Table of density of states near the Fermi level and Fermi velocity for crystals with the rock-salt structure

For 9 crystals with the rock-salt structure we computed the density of states near the Fermi level and Fermi velocity with WC in FLEUR MaX-R8.1, and the results are collected in the table. Before these calculations, the structures had already been relaxed with PBE. The mean atomic mass is included for reference and is simply worked out from the formula of each crystal.

| crystal | DOS within 0.2 eV of the Fermi level (states/eV per atom) | mean Fermi velocity (×10⁵ m/s) | mean atomic mass (u) |
|---|---|---|---|
| VN | 0.875 | 4.3 | 32.47 |
| LaS | 0.577 | 6.9 | 85.48 |
| TiN | 0.422 | 7.1 | 30.94 |
| ScS | 0.540 | 7.2 | 38.51 |
| AlAs | 0.418 | 7.4 | 50.95 |
| InSe | 0.513 | 8.3 | 96.90 |
| HfP | 0.414 | 8.8 | 104.73 |
| LuS | 0.428 | 9.1 | 103.52 |
| PdSb | 0.541 | 10.5 | 114.09 |

If you compare two crystals from the table, the one with the higher Fermi velocity usually also has the higher mean atomic mass. Compare ScS with LaS. Although ScS has a higher Fermi velocity (7.2 ×10⁵ m/s versus 6.9 ×10⁵ m/s), its mean atomic mass is lower (38.51 u versus 85.48 u).